**Table of elastic constant C33 and volume per atom for crystals of space group R-3 that contain oxygen**

For 7 crystals of space group R-3 that contain oxygen, elastic constant C33 and volume per atom were calculated with SevenNet-0 in SevenNet and are given in the table. The mean atomic mass needed no calculation beyond the formula.

| crystal | C33 (GPa) | volume per atom (Å³) | mean atomic mass (u) |
|---|---|---|---|
| La2PtSnO6 | 119.7 | 13.9 | 69 |
| ZnSiO3 | 258.9 | 9.4 | 28 |
| LaTaSn2O6 | 90.8 | 15.9 | 65 |
| SnPbB2O6 | 100.3 | 12.5 | 44 |
| La2SnPbO6 | 97.0 | 16.5 | 70 |
| Li16Sb2N8O | 109.7 | 10.0 | 18 |
| VGaO3 | 256.6 | 10.4 | 34 |

At the top of the range in elastic constant C33 stood ZnSiO3 with 258.9 GPa, and at the bottom LaTaSn2O6 with 90.8 GPa. Where the elastic constant C33 was higher, the volume per atom was mostly smaller. The comparison of La2PtSnO6 with SnPbB2O6 ran the other way. With 119.7 GPa against 100.3 GPa, La2PtSnO6 had the higher elastic constant C33, yet its volume per atom of 13.9 Å³ was larger than the 12.5 Å³ of SnPbB2O6. Crystals that contain tin, 4 in all, averaged 102.0 GPa in elastic constant C33, against 208.4 GPa for the remaining ones.